## Films that contain phosphorus: surface energy and mean nearest-neighbour distance

For 13 films that contain phosphorus, we collect here the surface energy and mean nearest-neighbour distance as obtained from PET-OMat-S+D3(BJ) calculations carried out in UPET.

| crystal | crystal structure | film | surface energy (J/m²) | mean nearest-neighbour distance (Å) |
|---|---|---|---|---|
| GaAlP2(11-20) | R3m | 5.8 Å | 1.13 | 2.3382 |
| LuNiP(110) | half-Heusler | 8.2 Å | 1.81 | 2.3837 |
| GaInAsP(010) | Cm | 6.2 Å | 0.72 | 2.4453 |
| Ga2In3P5(100) | C2 | 18.0 Å | 1.20 | 2.4271 |
| Sr3P2(10-10) | P-3m1 | 13.2 Å | 1.17 | 2.9857 |
| TaNbP2(100) | Imm2 | 8.3 Å | 3.36 | 2.4774 |
| Hf2P2S(11-20) | P-3m1 | 7.5 Å | 1.12 | 2.4250 |
| AlGa2In2P5(11-20) | R3m | 4.0 Å | 0.75 | 2.3711 |
| Ga3Sb2P(100) | Imm2 | 6.2 Å | 0.74 | 2.4598 |
| NbP(100) | I4_1md | 10.0 Å | 3.34 | 2.4801 |
| GaP(110) | zinc blende | 7.8 Å | 1.02 | 2.3410 |
| In3As2P(11-20) | P3m1 | 8.6 Å | 0.68 | 2.5920 |
| TaP2(100) | C2/m | 7.7 Å | 2.73 | 2.3967 |

The mean nearest-neighbour distance does not follow the surface energy in any recognizable way across these crystals. Among these crystals, Sr3P2(10-10) has the largest mean nearest-neighbour distance, at 2.9857 Å, while GaAlP2(11-20) has the smallest, at 2.3382 Å.